### Lattice parameter c, Young's modulus and elastic constant C12 for crystals of space group I-42d that contain selenium

For 13 crystals of space group I-42d that contain selenium, the table lists lattice parameter c, Young's modulus and elastic constant C12 as calculated at the PET-OMAD-S level in UPET 0.3.1.

\begin{tabular}{lrrr}
\hline
crystal & c (Å) & Young's modulus (GPa) & C12 (GPa) \\
\hline
SiSe2 & 9.22 & 36.3 & -1.99 \\
LiTlSe2 & 12.01 & 31.8 & 23.87 \\
LiGaSe2 & 10.83 & 43.0 & 24.48 \\
Mg2TeSe & 12.36 & 28.6 & 33.95 \\
Cd2TeSe & 12.55 & 36.6 & 39.93 \\
TlAgSe2 & 12.16 & 38.5 & 42.43 \\
Be2TeSe & 10.72 & 107.1 & 46.42 \\
TlCuSe2 & 11.76 & 48.8 & 47.98 \\
InCuSe2 & 11.61 & 54.0 & 51.98 \\
GaAgSe2 & 11.11 & 42.4 & 52.82 \\
AlAgSe2 & 11.04 & 38.5 & 54.96 \\
GaCuSe2 & 11.07 & 72.5 & 56.16 \\
AlCuSe2 & 11.02 & 71.2 & 58.40 \\
\hline
\end{tabular}

Crystals with a higher Young's modulus mostly have a higher elastic constant C12 as well. The tendency does not hold for Be2TeSe and AlAgSe2. Although Be2TeSe has the higher Young's modulus, 107.1 GPa compared with 38.5 GPa, its elastic constant C12 of 46.42 GPa is lower than the 54.96 GPa of AlAgSe2. I find the largest value of Young's modulus for Be2TeSe, 107.1 GPa, and the smallest for Mg2TeSe, 28.6 GPa.